**Calculated lattice parameter a and degree of spin polarisation near the Fermi level of crystals of space group P3m1**

18 crystals of space group P3m1 are listed below with their lattice parameter a and degree of spin polarisation near the Fermi level. All values were calculated with rev-vdW-DF2 in VASP 6.6.1.

```
crystal	a (Å)	degree of spin polarisation (%)
ZrVMoS6	3.381	26.40
Ti2Si3Sn2C3	3.150	14.24
HfVSe2S2	3.518	74.75
VMoTe3Se	3.490	43.24
V2TeSeS2	3.309	25.85
PdReSe2S2	3.496	67.00
VPtSnSe6	3.719	70.23
V2Te2SeS	3.377	30.81
V2Si3Sn2C3	3.141	11.30
HfReTe4	3.816	45.22
VMoTe2Se2	3.435	35.85
ReWTeSe3	3.413	10.75
Cr2PtTe4Se2	3.847	41.30
V2WSe4S2	3.255	6.24
HfVPtSe6	3.663	67.14
ZrVPtSe6	3.673	63.19
TiVSnSe6	3.621	46.35
TiVPtSe6	3.585	46.77
```

Where the degree of spin polarisation near the Fermi level is higher, the lattice parameter a is usually larger too. HfVSe2S2 has a higher degree of spin polarisation near the Fermi level than Cr2PtTe4Se2 (74.75 % against 41.30 %). Its lattice parameter a is nevertheless smaller: 3.518 Å against 3.847 Å. Likewise, PdReSe2S2 has a higher degree of spin polarisation near the Fermi level than HfReTe4 (67.00 %, 45.22 %), and still its lattice parameter a of 3.496 Å is smaller than the 3.816 Å found for HfReTe4. Down the group, in the series TiVPtSe6 46.77 %, ZrVPtSe6 63.19 %, HfVPtSe6 67.14 %, the degree of spin polarisation near the Fermi level increases step by step.